Mean nearest-neighbour distance, work function and density of states near the Fermi level for films with (10-11) faces that contain zirconium

For 8 films with (10-11) faces that contain zirconium, unnamed-code calculations at the r2SCAN level give the mean nearest-neighbour distance, work function and density of states near the Fermi level shown below.

| crystal | crystal structure | film | mean nearest-neighbour distance (Å) | work function (eV) | DOS within 0.2 eV of the Fermi level (states/eV per atom) |
|---|---|---|---|---|---|
| Zr3O2(10-11) | R-3c | 9.2 Å | 2.189 | 2.9 | 0.5 |
| Zr13Hf2O10(10-11) | – | 12 Å, Hf at the surface | 2.184 | 3.1 | 0.5 |
| ZrO(10-11) | P-62m | 10.4 Å | 2.134 | 3.1 | 0.2 |
| YZr3(10-11) | – | 10 Å, Y at the surface | 3.128 | 3.4 | 1.1 |
| Zr13Sn2O10(10-11) | – | 12 Å, Sn at the surface | 2.179 | 3.7 | 0.3 |
| Zr(10-11) | – | 10 Å, Zr at the surface | 3.088 | 3.8 | 1.4 |
| Zr3Hf(10-11) | – | 10 Å, Hf at the surface | 3.069 | 3.9 | 1.3 |
| ZrB2(10-11) | P6/mmm | 6.5 Å | 2.001 | 4.0 | 0.3 |

As density of states near the Fermi level rises, mean nearest-neighbour distance mostly rises too. Against this tendency, the density of states near the Fermi level of Zr(10-11) exceeds that of YZr3(10-11) (1.4 states/eV per atom against 1.1 states/eV per atom), while its mean nearest-neighbour distance is smaller: 3.088 Å against 3.128 Å. The 4 crystals that contain oxygen have a mean density of states near the Fermi level of 0.4 states/eV per atom. The others average 1.0 states/eV per atom. Density of states near the Fermi level ranges from 0.2 states/eV per atom for ZrO(10-11) to 1.4 states/eV per atom for Zr(10-11).